Calculated values of substitution energy and distance to the site's neighbours for a set of aluminium-doped crystals

This table collects 16 aluminium-doped crystals. Their substitution energy and distance to the site's neighbours were calculated with UPET at the PET-OMat-S level.

```
crystal     crystal structure                                                             defect  substitution energy (eV)  mean distance to neighbours (Å)
Si3GeO8                  Cmmm                                         Al-doped, cell of 24 atoms                     0.945                             1.88
SiGe2SnO8                Imm2                                         Al-doped, cell of 36 atoms                    −2.270                             1.94
Zr3Ge3N8                   C2                                         Al-doped, cell of 28 atoms                    −1.681                             1.97
SiC                      Pmma                                         Al-doped, cell of 32 atoms                    −0.025                             1.98
TiSiC2                   P3m1                                         Al-doped, cell of 36 atoms                     0.581                             2.05
RuB2                     Pmmn                                         Al-doped, cell of 24 atoms                     1.897                             2.13
ZrBeSi               P6_3/mmc                                         Al-doped, cell of 24 atoms                     1.222                             2.21
Zn3Cd3SeS5                 Cm                                         Al-doped, cell of 24 atoms                     0.213                             2.37
HfNi2Si2               I4/mmm                                         Al-doped, cell of 25 atoms                     0.914                             2.42
SiGe7                    Cmm2  Al-doped, −1% biaxial strain in the (110) plane, cell of 32 atoms                     0.283                             2.45
Cd2Sn2AsP3                 C2                                         Al-doped, cell of 32 atoms                    −0.446                             2.47
Ge2Sn                   P-3m1                                         Al-doped, cell of 24 atoms                    −0.117                             2.60
Sn2Se3S                     –                                  Al-doped, sheet, cell of 36 atoms                    −0.738                             2.61
Mo3Si                   Pm-3n                                         Al-doped, cell of 32 atoms                     0.345                             2.76
HfAu2                  I4/mmm                                         Al-doped, cell of 27 atoms                     0.637                             2.89
Ca5Si3                 I4/mcm                                         Al-doped, cell of 32 atoms                     0.847                             3.33
```

Knowing the substitution energy of a crystal here tells you little about its distance to the site's neighbours. The largest distance to the site's neighbours in this set belongs to Al-doped Ca5Si3 (3.33 Å). The smallest belongs to Al-doped Si3GeO8 (1.88 Å). These are neutral defects, and the energies assume atoms are exchanged with the pure elements.